Sheets that contain sulfur: band gap, ionisation energy and electron affinity

The table below lists the band gap, ionisation energy and electron affinity of 8 sheets that contain sulfur, all calculated with r2SCAN+rVV10 in VASP 6.6.1. Before these calculations, the crystal structures had been relaxed with PBE+D3(BJ).

```json
[
  {"crystal": "MoS2", "form": "turned 180°, S over a hollow", "band gap (eV)": 1.361, "ionisation energy (eV)": 5.62, "electron affinity (eV)": 4.262},
  {"crystal": "Bi2Te2S", "form": "3 layers", "band gap (eV)": 0.596, "ionisation energy (eV)": 5.17, "electron affinity (eV)": 4.574},
  {"crystal": "Sb4Te3S3", "form": "2 layers", "band gap (eV)": 0.424, "ionisation energy (eV)": 5.01, "electron affinity (eV)": 4.589},
  {"crystal": "PtS2", "form": "single layer", "band gap (eV)": 2.026, "ionisation energy (eV)": 6.66, "electron affinity (eV)": 4.638},
  {"crystal": "HfS2", "form": "single layer", "band gap (eV)": 1.547, "ionisation energy (eV)": 6.67, "electron affinity (eV)": 5.127},
  {"crystal": "ZrHf2S6", "form": "single layer", "band gap (eV)": 1.489, "ionisation energy (eV)": 6.69, "electron affinity (eV)": 5.204},
  {"crystal": "ZrHfS4", "form": "single layer", "band gap (eV)": 1.421, "ionisation energy (eV)": 6.69, "electron affinity (eV)": 5.273},
  {"crystal": "ZrSnSe2S2", "form": "2 layers", "band gap (eV)": 0.000, "ionisation energy (eV)": 6.41, "electron affinity (eV)": 6.382}
]
```

Looking at electron affinity alone, ZrSnSe2S2 leads with 6.382 eV, and MoS2 trails with 4.262 eV. By and large, the larger the electron affinity, the higher the ionisation energy. Sb4Te3S3 and MoS2 go against this tendency. Sb4Te3S3 has the larger electron affinity (4.589 eV against 4.262 eV), yet its ionisation energy is lower than that of MoS2: 5.01 eV compared with 5.62 eV. Also at odds with the tendency are ZrSnSe2S2 and HfS2. Of the two, ZrSnSe2S2 has the larger electron affinity, at 6.382 eV against 5.127 eV for HfS2, and yet its ionisation energy of 6.41 eV is lower than the 6.67 eV of HfS2.